### Crystals of space group P3m1 that contain nitrogen: calculated density and volume per atom

For 11 crystals of space group P3m1 that contain nitrogen we calculated the density and volume per atom with PBE+D3(BJ), using VASP, and the results are collected in the table below. The mean atomic mass needs no calculation, as it follows from the formula alone.

```
crystal	mean atomic mass (u)	density (g/cm³)	volume per atom (Å³)
AlP2N3	21.83	3.363	10.775
ScB3As2N6	25.94	3.825	11.261
AlGaPN	35.42	3.859	15.242
AlAgNF	41.96	4.444	15.680
GaInN2	53.14	6.484	13.610
GaSbN2	54.87	5.826	15.639
ZnIn6GeN8	58.69	6.648	14.658
InSbPN	70.39	5.185	22.544
CuBiNF	76.38	8.232	15.408
ZnPbNCl	80.51	5.919	22.587
ZrPbN2	81.61	6.941	19.525
```

At one end of the range sits CuBiNF, whose density is 8.232 g/cm³, and at the other end sits AlP2N3, with 3.363 g/cm³. As a rule, though not in every case, the crystals with a higher mean atomic mass are also those with a higher density.

InSbPN and GaInN2 go against this tendency: with a mean atomic mass of 70.39 u, InSbPN exceeds GaInN2 (53.14 u) in this respect, yet its density, 5.185 g/cm³, is lower than that of GaInN2, 6.484 g/cm³. That InSbPN is less dense than GaInN2 while having heavier atoms follows from the larger volume per atom of InSbPN, 22.544 Å³ against 13.610 Å³, as density is mean atomic mass over volume per atom. For the 3 crystals that contain aluminium, the mean density comes to 3.889 g/cm³, and for the rest it comes to 6.132 g/cm³.